# Crystals that contain lead: effective hole mass and mean nearest-neighbour distance

Using VASP with r2SCAN, effective hole mass and mean nearest-neighbour distance were computed for 14 crystals that contain lead, and these values make up the table below.

| crystal | hole mass (mₑ) | mean nearest-neighbour distance (Å) |
|---|---|---|
| SiGePbO6 (P2) | 2.93 | 1.7020 |
| HfPbO3 (I4/m) | 1.17 | 2.0123 |
| Pb2OF2 (Cmmm) | 0.80 | 2.4756 |
| PbSb2O6 (P-31m) | 0.68 | 2.0619 |
| Cd3PbTe4 (R3m) | 0.64 | 2.8748 |
| Hf2TiSnPb4O12 (I4mm) | 0.62 | 2.0832 |
| Ba4Sn3PbS8 (P1) | 0.59 | 2.7262 |
| ScTaPb2O6 (Fm-3m) | 0.50 | 2.1699 |
| Ba2WPbO6 (I4/m) | 0.42 | 2.1485 |
| TlPbI2Br (Pmmm) | 0.38 | 3.2636 |
| SnPb2Se2S (I4mm) | 0.26 | 2.8836 |
| Ge3PbTe4 (Cm) | 0.24 | 2.8457 |
| Cs2SnPbCl6 (Fm-3m) | 0.16 | 3.0227 |
| PbTe (rock salt) | 0.12 | 3.2619 |

Of all entries, TlPbI2Br shows the largest mean nearest-neighbour distance (3.2636 Å), while SiGePbO6 shows the smallest (1.7020 Å). Mean nearest-neighbour distance and effective hole mass tend to move in opposite directions here, a larger mean nearest-neighbour distance mostly coming with a smaller effective hole mass. Against the tendency, Cd3PbTe4 combines a larger mean nearest-neighbour distance than Ba2WPbO6 (2.8748 Å against 2.1485 Å) with an effective hole mass that is larger (0.64 mₑ against 0.42 mₑ).